The following table contains calculated values: the mean nearest-neighbour distance and density of states near the Fermi level of 12 films with (001) faces, obtained with PBEsol in GPAW.

| crystal | crystal structure | film | mean nearest-neighbour distance (Å) | DOS within 0.2 eV of the Fermi level (states/eV per atom) |
|---|---|---|---|---|
| ZrB12(001) | Fm-3m | 11.1 Å | 1.7445 | 0.165 |
| Zn2C(001) | P4_2/mnm | 6.6 Å | 1.9419 | 0.225 |
| Cu(001) | fcc | 3.6 Å | 2.4677 | 0.340 |
| ZrTa2C3(001) | I4/mmm | 13.5 Å | 2.1919 | 0.341 |
| Au(001) | fcc | 6.2 Å | 2.8824 | 0.348 |
| RhTe2(001) | Pa-3 | 9.6 Å | 2.5960 | 0.492 |
| WSiGe(001) | – | 8 Å, Ge at the surface | 2.6142 | 0.566 |
| FeCo(001) | Imma | 4.0 Å | 2.3496 | 0.803 |
| ZrHfNi2(001) | – | 8 Å, Zr at the surface | 2.5492 | 0.850 |
| W(001) | bcc | 9.5 Å | 2.6596 | 0.938 |
| Ti(001) | fcc | 16.2 Å | 2.8102 | 1.931 |
| YSc2(001) | – | 8 Å, Sc at the surface | 3.2632 | 2.599 |

A tendency can be seen in the table: a larger mean nearest-neighbour distance mostly comes with a higher density of states near the Fermi level. Not every pair follows this pattern. For Au(001) the mean nearest-neighbour distance is 2.8824 Å and for ZrHfNi2(001) it is 2.5492 Å, so Au(001) has the larger mean nearest-neighbour distance, yet the density of states near the Fermi level of Au(001), 0.348 states/eV per atom, is lower than the 0.850 states/eV per atom of ZrHfNi2(001).

A further exception is found when RhTe2(001) is compared with FeCo(001): RhTe2(001) has the larger mean nearest-neighbour distance (2.5960 Å against 2.3496 Å), yet its density of states near the Fermi level is lower than that of FeCo(001) (0.492 states/eV per atom against 0.803 states/eV per atom). The highest density of states near the Fermi level is found for YSc2(001) and the lowest for ZrB12(001).